Listed here are 8 crystals of four elements with their effective hole mass and effective electron mass. The values come from calculations with vdW-DF, run in SIESTA. All structures were first relaxed with r2SCAN.

| crystal | structure | hole mass (mₑ) | electron mass (mₑ) |
|---|---|---|---|
| Ga2InAsP2 | Cm | 0.154 | 0.07 |
| CaMgMo2N6 | Cm | 1.028 | 0.76 |
| NbVAg2O6 | Fm-3m | 1.596 | 0.30 |
| LaScAl2O6 | Imm2 | 1.148 | 1.75 |
| MgAg2SnS4 | I-42m | 0.431 | 0.18 |
| Sc3AlInN5 | Imm2 | 0.483 | 0.36 |
| Zn3HgSe2S2 | Cm | 0.307 | 0.10 |
| Zn3TeSeS | Imm2 | 0.274 | 0.12 |

- A larger effective hole mass goes, on the whole, with a larger effective electron mass.
- Against the trend, NbVAg2O6 combines a larger effective hole mass than CaMgMo2N6 (1.596 mₑ versus 1.028 mₑ) with a smaller effective electron mass (0.30 mₑ versus 0.76 mₑ).
- The effective electron mass ranges from 0.07 mₑ for Ga2InAsP2 to 1.75 mₑ for LaScAl2O6.
- The 3 crystals that contain sulfur have a mean effective electron mass of 0.13 mₑ. The others average 0.65 mₑ.